Below are 8 crystals of three elements with their bulk modulus, elastic constant C44 and shear modulus. All values are calculated, with PBEsol+D3(BJ) in VASP 6.6.1.

```
crystal,bulk modulus (GPa),C44 (GPa),shear modulus (GPa)
Sr3BiAs (Pm-3m),33.71,13.53,23
Sr3BiP (Pm-3m),36.00,16.33,25
Sr3BiN (Pm-3m),52.43,40.89,43
In4SbAs3 (P-43m),56.17,31.12,23
InCuSe2 (P-4m2),69.52,30.30,22
Ga4SbAs3 (P-43m),70.14,50.97,40
Al4SbAs3 (P-43m),70.95,47.35,36
ZnBeS2 (P-4m2),92.11,61.80,47
```

The elastic constant C44 of ZnBeS2, 61.80 GPa, is the highest in the table, and that of Sr3BiAs, 13.53 GPa, is the lowest. Crystals with a higher bulk modulus mostly have a higher elastic constant C44 as well. The tendency does not hold for InCuSe2 and Sr3BiN. The bulk modulus of InCuSe2 is higher (69.52 GPa against 52.43 GPa), but its elastic constant C44 (30.30 GPa) is lower than that of Sr3BiN (40.89 GPa).